# Computed band gaps, crystals that contain barium

For 12 crystals that contain barium, the table shows band gaps. These are results of HSE06 calculations run in Quantum ESPRESSO 7.5. Geometries come from an earlier relaxation with r2SCAN. Mean atomic mass is not a calculated result. It follows from the formula.

| crystal | band gap (eV) | mean atomic mass (u) |
|---|---|---|
| BaO (rock salt) | 3.249 | 77 |
| BaZrO3 (cubic perovskite) | 4.659 | 55 |
| Ba3ZrHf2O9 (P4/mmm) | 4.809 | 67 |
| BaSrCu2S2F2 (P4mm) | 2.902 | 57 |
| Ba2CdS3 (Pnma) | 3.122 | 81 |
| BaSrTaAlO6 (F-43m) | 5.177 | 53 |
| BaSrZnWO6 (F-43m) | 4.001 | 57 |
| Ba4Zr2HfTiO12 (I4mm) | 4.138 | 58 |
| BaH2 (Pnma) | 3.784 | 46 |
| Ba3HfTi2O9 (P-3m1) | 3.604 | 55 |
| BaTiO3 (R3m) | 3.940 | 47 |
| BaClF (P4/nmm) | 6.754 | 64 |

The band gap and the mean atomic mass appear unrelated across this table. The band gap ranges from 2.902 eV for BaSrCu2S2F2 to 6.754 eV for BaClF.